## Crystals of two elements: volumes per atom

The rows hold 8 crystals of two elements. Their volumes per atom are calculated values, obtained with PBEsol+U in the unnamed code. The mean atomic masses need no calculation. The formulas fix them.

| crystal | structure | volume per atom (Å³) | mean atomic mass (u) |
|---|---|---|---|
| MnSe | rock salt | 20.4 | 67 |
| GdPt3 | Cu3Au type | 17.1 | 186 |
| Cu3N | ReO3 type | 13.8 | 51 |
| Li2S | P6_3/mmc | 13.7 | 15 |
| VO2 | P4_2/mnm | 9.8 | 28 |
| GeO2 | rutile | 9.4 | 35 |
| VO | rock salt | 8.9 | 33 |
| SiO2 | P4_2/mnm | 7.9 | 20 |

Crystals with a higher mean atomic mass tend to have a larger volume per atom. Compare VO with Li2S. The mean atomic mass is 33 u for VO and 15 u for Li2S. The volume per atom is 8.9 Å³ and 13.7 Å³. So VO has the higher mean atomic mass and yet the smaller volume per atom. The volume per atom ranges from 7.9 Å³ for SiO2 to 20.4 Å³ for MnSe. Split the table. The 4 crystals that contain oxygen average 9.0 Å³ in volume per atom, the remaining ones 16.2 Å³.